Films with (0001) faces that contain aluminium and their calculated work function, density of states near the Fermi level and mean nearest-neighbour distance

The table below gives the work function, density of states near the Fermi level and mean nearest-neighbour distance of 6 films with (0001) faces that contain aluminium. I calculated all values with r2SCAN in VASP.

| crystal | crystal structure | film | work function (eV) | DOS within 0.2 eV of the Fermi level (states/eV per atom) | mean nearest-neighbour distance (Å) |
|---|---|---|---|---|---|
| Sc3Al(0001) | P6_3/mmc | 9.9 Å | 3.745 | 1.445 | 3.02 |
| Zr3Al(0001) | P6_3/mmc | 7.5 Å | 3.922 | 1.636 | 2.99 |
| LuAl3(0001) | P6_3/mmc | 9.2 Å | 4.038 | 0.611 | 2.82 |
| Al(0001) | P6_3/mmc | 11.8 Å | 4.119 | 0.450 | 2.81 |
| AlRh3(0001) | P6_3/mmc | 6.5 Å | 4.814 | 1.153 | 2.62 |
| Al4CoIr2(0001) | R-3m | 13.3 Å | 4.532 | 0.507 | 2.48 |

Crystals with a larger work function mostly have a smaller mean nearest-neighbour distance. The tendency does not hold for AlRh3(0001) and Al4CoIr2(0001). The work function is 4.814 eV for AlRh3(0001) and 4.532 eV for Al4CoIr2(0001), so it is larger for AlRh3(0001), whereas the mean nearest-neighbour distance of AlRh3(0001) (2.62 Å) is larger than that of Al4CoIr2(0001) (2.48 Å). At 3.02 Å, the mean nearest-neighbour distance of Sc3Al(0001) is the largest in the set. The smallest mean nearest-neighbour distance belongs to Al4CoIr2(0001), with 2.48 Å.